The following table contains calculated values of the effective electron mass and formation energy for 13 crystals of space group Pmm2. The calculations were carried out in VASP with LDA.

| crystal | electron mass (mₑ) | formation energy (eV/atom) |
|---|---|---|
| ZrHf3O8 | 0.893 | -3.9548 |
| Zr3GeO8 | 0.495 | -3.3162 |
| Ba2TiSnO6 | 1.147 | -3.1013 |
| BaSrTiSnO6 | 0.611 | -3.0784 |
| RbLiTa2O6 | 0.460 | -2.9860 |
| ZrHfPb2O6 | 0.317 | -2.8706 |
| KTi2BiO6 | 0.967 | -2.8472 |
| LaNbPb2O6 | 0.388 | -2.4948 |
| ZrSnPb2O6 | 0.335 | -2.2841 |
| MgZn2CdO4 | 0.169 | -1.8905 |
| Mg2Cd2SeS3 | 0.175 | -1.0380 |
| Mg2Hg2Te2SeS | 0.067 | -0.6095 |
| Al2In2SbAs3 | 0.047 | -0.2524 |

Al2In2SbAs3 is found to have the highest formation energy in the table (-0.2524 eV/atom), while ZrHf3O8 has the lowest (-3.9548 eV/atom). A larger effective electron mass tends to go with a lower formation energy in this table. An exception is found in KTi2BiO6 and Zr3GeO8: KTi2BiO6 has the larger effective electron mass of the two (0.967 mₑ against 0.495 mₑ), yet its formation energy is higher than that of Zr3GeO8 (-2.8472 eV/atom against -3.3162 eV/atom). A mean formation energy of -2.8824 eV/atom is found for the 10 crystals that contain oxygen, compared with -0.6333 eV/atom for the rest.